Using PBEsol as implemented in the unnamed plane-wave code, the band gap, density of states near the Fermi level and surface energy were computed for 11 films that contain lithium. The table summarizes these values.

\begin{tabular}{lrrrrr}
\hline
crystal & crystal structure & film & band gap (eV) & DOS within 0.2 eV of the Fermi level (states/eV per atom) & surface energy (J/m²) \\
\hline
CaLi2(10-10) & P6\_3/mmc & 5.3 Å & 0.000 & 0.781 & 0.5 \\
Li2Mg4CoAu(11-20) & R-3m & 11.3 Å & 0.000 & 0.562 & 1.0 \\
Li2Ga(010) & Cmcm & 4.7 Å & 0.000 & 0.514 & 1.1 \\
Li6ZnAg(10-10) & R-3m & 6.5 Å & 0.000 & 0.414 & 0.7 \\
Li4MgHg2Ge(11-20) & R3m & 4.6 Å & 0.000 & 0.387 & 0.7 \\
LiTi2O4(010) & Imm2 & 8.0 Å & 0.000 & 0.306 & 0.8 \\
Sr2LiGe3(010) & Pnnm & 17.6 Å & 0.000 & 0.210 & 0.4 \\
LiC6(10-10) & P6/mmm & 3.7 Å & 0.000 & 0.183 & 3.9 \\
LiTiO2(11-20) & R-3m & 4.3 Å & 0.000 & 0.166 & 1.7 \\
LiNb2O5(010) & Pmmn & 18.2 Å & 0.000 & 0.159 & 0.8 \\
Li2AuP(0001) & P6\_3/mmc & 7.7 Å & 0.000 & 0.096 & 0.4 \\
\hline
\end{tabular}

The density of states near the Fermi level does not follow the surface energy in any evident way here.